**Work function, surface energy and density of states near the Fermi level of films with (0001) faces, calculated values**

The table lists the work function, surface energy and density of states near the Fermi level of 9 films with (0001) faces, calculated with LDA in SIESTA.

```
crystal       crystal structure    film  work function (eV)  surface energy (J/m²)  DOS within 0.2 eV of the Fermi level (states/eV per atom)
Mg(0001)                   R-3m  13.1 Å                 3.4                  0.714                                                        0.4
In3Ni2(0001)              P-3m1  10.6 Å                 4.2                  1.438                                                        0.5
Ni3Sn(0001)            P6_3/mmc   4.2 Å                 4.8                  2.012                                                        1.4
Ag3Au2(0001)               R-3m  11.8 Å                 4.9                  1.487                                                        0.3
CoNi2(0001)           CdI2 type   6.0 Å                 5.0                  2.819                                                        1.4
Cu(0001)                    hcp  16.6 Å                 5.2                  2.174                                                        0.3
RhRu2(0001)           CdI2 type  13.2 Å                 5.4                  3.549                                                        1.3
Ni3S2(0001)                 R32   7.0 Å                 5.4                  1.849                                                        1.1
Rh(0001)                    hcp   8.7 Å                 5.5                  2.677                                                        1.9
```

The work function ranges from 3.4 eV for Mg(0001) to 5.5 eV for Rh(0001). The table shows a tendency for work function and surface energy to increase together: where the work function is larger, the surface energy is mostly higher. The tendency does not hold for Ni3S2(0001) and CoNi2(0001). Although Ni3S2(0001) has a larger work function (5.4 eV, against 5.0 eV for CoNi2(0001)), its surface energy of 1.849 J/m² is lower than the 2.819 J/m² of CoNi2(0001).